For this comparison I took 12 crystals that contain oxygen and calculated their formation energy, volume per atom and band gap with revPBE, using the unnamed plane-wave code.

```
crystal,structure,formation energy (eV/atom),volume per atom (Å³),band gap (eV)
KLaRuO4,I4mm,-1.765,14.092,0.0
Ba2PbBiO6,C2/m,-1.600,17.111,0.0
MgIn2SnO6,P-6m2,-1.484,13.395,0.0
AlSbO3,cubic perovskite,-1.640,10.804,1.2
ScAlO3,cubic perovskite,-2.646,9.862,1.4
BaZr2PbO6,P4/mmm,-2.701,15.145,3.3
BaZrHfPbO6,Pmmm,-2.722,15.039,3.3
BaHf2PbO6,P4/mmm,-2.743,14.933,3.4
SrZrO3,I4/mcm,-3.117,14.442,3.6
Ba2TaAlO6,Fm-3m,-2.814,13.189,3.6
Sr2ZrHfO6,I4/m,-3.139,14.354,3.8
SrBe3O4,P-62c,-2.609,10.631,4.2
```

Of all the crystals in the table, Ba2PbBiO6 has the largest volume per atom, 17.111 Å³. The smallest volume per atom, 9.862 Å³, belongs to ScAlO3. I looked for a link between the volume per atom and the formation energy in these crystals and did not find a clear one. Averaging the volume per atom gives 11.285 Å³ for the 3 crystals that contain aluminium and 14.349 Å³ for all the others.